## Table of Fermi velocity, density of states near the Fermi level and degree of spin polarisation near the Fermi level for crystals of space group Pmmm

Here are 8 crystals of space group Pmmm with their Fermi velocity, density of states near the Fermi level and degree of spin polarisation near the Fermi level. The values come from WC calculations run in FLEUR. All structures come from an earlier relaxation with PBEsol. The mean atomic mass is simply taken from each formula and isn't part of the calculated results.

| crystal | mean atomic mass (u) | mean Fermi velocity (×10⁵ m/s) | DOS within 0.2 eV of the Fermi level (states/eV per atom) | degree of spin polarisation (%) |
|---|---|---|---|---|
| AlCoNiIr | 84.21 | 2.519 | 1.2 | 24.1 |
| CoNi2Pt | 92.85 | 2.610 | 1.2 | 64.9 |
| Fe2CoNi | 57.33 | 2.629 | 1.2 | 25.0 |
| Fe2CoPd | 69.26 | 2.781 | 1.0 | 67.3 |
| Fe2CoPt | 91.43 | 2.808 | 1.1 | 45.0 |
| AlFeNiIr | 83.44 | 2.814 | 0.9 | 52.3 |
| Mn2AlAu | 83.46 | 3.094 | 0.8 | 44.0 |
| Co2PdPt | 104.84 | 3.138 | 1.1 | 68.1 |

Co2PdPt has the highest Fermi velocity in the table at 3.138 ×10⁵ m/s, and AlCoNiIr the lowest at 2.519 ×10⁵ m/s. There is a rough inverse trend. A higher density of states near the Fermi level usually comes with a lower Fermi velocity. This does not hold for Co2PdPt and AlFeNiIr, though: the density of states near the Fermi level of Co2PdPt is higher (1.1 states/eV per atom compared with 0.9 states/eV per atom), yet its Fermi velocity is higher than that of AlFeNiIr (3.138 ×10⁵ m/s compared with 2.814 ×10⁵ m/s). Fe2CoNi 2.629 ×10⁵ m/s, Fe2CoPd 2.781 ×10⁵ m/s, Fe2CoPt 2.808 ×10⁵ m/s: a step down the group each time, and each time a rise in the Fermi velocity.